Calculations with r2SCAN in the unnamed plane-wave code supply the lattice parameter a, formation energy and maximum atomic spin moment of the 8 crystals with the spinel structure gathered in the following table. Only the mean atomic mass was not calculated, since it follows directly from the formula.

```
crystal,mean atomic mass (u),a (Å),formation energy (eV/atom),max. spin moment of an atom (μB)
Cr2FeSe4,68,10.50,-0.702,3.3
Cr2FeTe4,96,11.35,-0.312,3.3
Cr2FeO4,32,8.35,-2.126,3.3
Cr2FeS4,41,9.96,-0.952,3.3
AlCo2O4,30,8.17,-1.915,2.8
LiMn2O4,26,8.07,-2.132,2.1
AlNi2O4,30,8.09,-1.861,1.3
LiCo2O4,27,7.93,-1.529,0.4
```

With 11.35 Å, Cr2FeTe4 has the largest lattice parameter a in the table, and LiCo2O4 has the smallest, at 7.93 Å. As a rule, the mean atomic mass tends to be higher where the lattice parameter a is larger. An exception appears with LiMn2O4 and LiCo2O4. Although LiMn2O4 has the larger lattice parameter a (8.07 Å against 7.93 Å), its mean atomic mass of 26 u is lower than the 27 u of LiCo2O4. Splitting the table, the 5 crystals that contain oxygen average 8.12 Å in lattice parameter a, and the rest 10.60 Å.